Here are 6 films with (100) faces. For each I give the ionisation energy, minimum direct gap and electron affinity as I calculated them at the LDA+U level with SIESTA 5.4.2. The crystal structures I started from were relaxed with PBEsol.

```
crystal         crystal structure    film  ionisation energy (eV)  minimum direct gap (eV)  electron affinity (eV)
Sr2ZrTiO6(100)               I4/m   5.6 Å                    5.34                      4.0                    1.41
Sr2HfTiO6(100)               I4/m  11.2 Å                    6.28                      3.3                    3.01
TiSiO4(100)                  Cmmm   9.4 Å                    7.85                      1.0                    6.87
Ti2O3(100)                   Pnma   3.9 Å                    4.57                      0.5                    4.09
TiGeO4(100)                Pmn2_1   5.8 Å                    8.04                      3.0                    5.04
ZrTiO4(100)                  Pmma   7.8 Å                    6.85                      3.3                    4.06
```

Where the minimum direct gap is larger, the electron affinity is mostly smaller. One case that goes against this is TiSiO4(100) and Ti2O3(100): TiSiO4(100) has the larger minimum direct gap of the two (1.0 eV against 0.5 eV), yet its electron affinity of 6.87 eV is larger than the 4.09 eV of Ti2O3(100). I get the largest minimum direct gap for Sr2ZrTiO6(100) (4.0 eV) and the smallest minimum direct gap for Ti2O3(100) (0.5 eV).